Calculations with SG4, performed in VASP, provide the mean nearest-neighbour distance, density, effective electron mass and birefringence of the 6 crystals that contain magnesium tabulated below.

```
crystal,mean nearest-neighbour distance (Å),density (g/cm³),electron mass (mₑ),"birefringence, extraordinary less ordinary index"
Mg3BeC2 (Pn-3m),2.25,2.503,0.247,0.000
MgGeN2 (I-42d),1.92,4.439,0.230,0.092
Ca2MgO3 (P-3m1),2.28,3.463,0.659,-0.003
MgBe7C4 (P-43m),1.91,2.503,0.287,0.000
Ba2MgO3 (P-3m1),2.50,5.808,0.561,-0.005
Mg2Al3GaO8 (R-3m),1.93,3.995,0.348,0.035
```

- The crystals MgGeN2 and Ba2MgO3 mark the two ends of the range in birefringence, with 0.092 and -0.005, respectively.
- As a rule, though not without exceptions, a higher birefringence is accompanied by a smaller mean nearest-neighbour distance.
- A counterexample is provided by Mg2Al3GaO8 and MgBe7C4. The former has the higher birefringence, 0.035 as opposed to 0.000, but the larger mean nearest-neighbour distance, 1.93 Å as opposed to 1.91 Å.